# Computed minimum direct gaps across crystals that contain antimony

Calculations with rSCAN in VASP provided the minimum direct gaps of 8 crystals that contain antimony, which are summarized in the table below. The geometries were taken from an earlier relaxation with PBE+D3(BJ). Unlike the other columns, the mean atomic mass is taken from the formula and not from the calculations.

<table>
<tr><th>crystal</th><th>structure</th><th>mean atomic mass (u)</th><th>minimum direct gap (eV)</th></tr>
<tr><td>BiSb3Te5Se</td><td>Cm</td><td>129.12</td><td>0.189</td></tr>
<tr><td>BiSb3Te4Se2</td><td>Pm</td><td>124.26</td><td>0.332</td></tr>
<tr><td>BiSb3Te2Se4</td><td>R3m</td><td>114.53</td><td>0.368</td></tr>
<tr><td>ScSb3Te5Se</td><td>Cm</td><td>112.72</td><td>0.604</td></tr>
<tr><td>ScSb3Te2Se4</td><td>R3m</td><td>98.13</td><td>0.340</td></tr>
<tr><td>Sb2Se3</td><td>Pnma</td><td>96.09</td><td>1.013</td></tr>
<tr><td>NbSbCl8</td><td>Cmmm</td><td>49.83</td><td>0.933</td></tr>
<tr><td>NbSbF8</td><td>Cmmm</td><td>36.67</td><td>2.167</td></tr>
</table>

Among these crystals, NbSbF8 has the largest minimum direct gap (2.167 eV), while BiSb3Te5Se has the smallest (0.189 eV). There is a general tendency for the mean atomic mass to be lower in crystals whose minimum direct gap is larger. Against this trend, BiSb3Te2Se4 has a larger minimum direct gap than ScSb3Te2Se4 (0.368 eV versus 0.340 eV), and still the mean atomic mass of BiSb3Te2Se4 is higher: 114.53 u against 98.13 u. Crystals that contain tellurium, of which there are 5, show a mean minimum direct gap of 0.367 eV, while the other crystals average 1.371 eV.